We computed the maximum shift of a host atom, density of states near the Fermi level, defect formation energy and outward shift of the neighbours of 6 point defects in crystals that contain zirconium at the r2SCAN+D3(BJ)-ATM level in the unnamed plane-wave code, and the table gathers the values.

```json
[
  {"crystal": "Zr3TiTe7Se", "crystal structure": "P3m1", "defect": "Ti-on-Te antisite (site 6 of 7), cell of 36 atoms", "max. shift of a host atom (Å)": 0.18, "DOS within 0.4 eV of the Fermi level (states/eV per atom)": 0.58, "defect formation energy (eV)": 3.76, "mean outward shift of neighbours (Å)": -0.079},
  {"crystal": "Zr2HfTiSi4", "crystal structure": "Pm", "defect": "Hf vacancy, cell of 31 atoms", "max. shift of a host atom (Å)": 0.13, "DOS within 0.4 eV of the Fermi level (states/eV per atom)": 0.40, "defect formation energy (eV)": 3.90, "mean outward shift of neighbours (Å)": -0.076},
  {"crystal": "ZrAl3", "crystal structure": "I4/mmm", "defect": "Al-on-Zr antisite, cell of 40 atoms", "max. shift of a host atom (Å)": 0.08, "DOS within 0.4 eV of the Fermi level (states/eV per atom)": 0.30, "defect formation energy (eV)": 1.02, "mean outward shift of neighbours (Å)": -0.032},
  {"crystal": "Zr3Ti3SiGe2", "crystal structure": "P-62m", "defect": "Ge vacancy, cell of 26 atoms", "max. shift of a host atom (Å)": 0.04, "DOS within 0.4 eV of the Fermi level (states/eV per atom)": 0.66, "defect formation energy (eV)": 4.48, "mean outward shift of neighbours (Å)": 0.011},
  {"crystal": "Zr3CN", "crystal structure": "R-3", "defect": "C-on-N antisite, cell of 30 atoms", "max. shift of a host atom (Å)": 0.03, "DOS within 0.4 eV of the Fermi level (states/eV per atom)": 0.58, "defect formation energy (eV)": 2.12, "mean outward shift of neighbours (Å)": 0.017},
  {"crystal": "Zr3InN2", "crystal structure": "P6_3/mmc", "defect": "N vacancy, cell of 35 atoms", "max. shift of a host atom (Å)": 0.08, "DOS within 0.4 eV of the Fermi level (states/eV per atom)": 0.46, "defect formation energy (eV)": 3.94, "mean outward shift of neighbours (Å)": 0.063}
]
```

- The outward shift of the neighbours ranges from -0.079 Å for the Ti-on-Te antisite in Zr3TiTe7Se to 0.063 Å for the N vacancy in Zr3InN2.
- Crystals with a larger outward shift of the neighbours mostly show a smaller maximum shift of a host atom, although not every pair need follow this.
- Compare the N vacancy in Zr3InN2 and the Ge vacancy in Zr3Ti3SiGe2. The N vacancy in Zr3InN2 has the larger outward shift of the neighbours, 0.063 Å against 0.011 Å, yet the maximum shift of a host atom of the N vacancy in Zr3InN2, at 0.08 Å, is larger than the 0.04 Å of the Ge vacancy in Zr3Ti3SiGe2.
- The mean outward shift of the neighbours is -0.048 Å among the 3 entries that contain titanium and 0.016 Å among those that do not.

The defects considered here are neutral. Their energies are given for atoms exchanged with the pure elements.